### Films that contain indium, ionisation energy, band gap and electron affinity

Here you find 8 films that contain indium, each with its ionisation energy, band gap and electron affinity. These numbers come from PBE calculations run in VASP. For the geometry, we used structures that had already been relaxed with LDA.

| crystal | crystal structure | film | ionisation energy (eV) | band gap (eV) | electron affinity (eV) |
|---|---|---|---|---|---|
| Y2Ga5In3N10(11-20) | – | 8 Å, Y at the surface | 3.636 | 1.258 | 2.38 |
| InCuTe2(110) | I-42d | 6.5 Å | 4.717 | 0.204 | 4.51 |
| GaInSb2(11-20) | R3m | 4.4 Å | 4.769 | 1.059 | 3.71 |
| InN(10-10) | wurtzite | 9.1 Å | 4.972 | 0.305 | 4.67 |
| Al2InSb3(11-20) | P3m1 | 4.4 Å | 4.992 | 1.320 | 3.67 |
| InP(10-10) | wurtzite | 10.7 Å | 5.083 | 1.149 | 3.93 |
| In2O3(0001) | R-3c | 9.6 Å | 6.339 | 1.584 | 4.76 |
| Ga3InO6(100) | – | 12 Å, In at the surface | 6.562 | 2.324 | 4.24 |

In most cases, the crystal with the higher ionisation energy also has the larger band gap. InN(10-10) and Y2Ga5In3N10(11-20) go against this tendency. With an ionisation energy of 4.972 eV, InN(10-10) is above Y2Ga5In3N10(11-20) (3.636 eV), while the band gap of InN(10-10), 0.305 eV, is smaller than that of Y2Ga5In3N10(11-20), 1.258 eV. Looking at the ionisation energy column, the values range from 3.636 eV for Y2Ga5In3N10(11-20) up to 6.562 eV for Ga3InO6(100).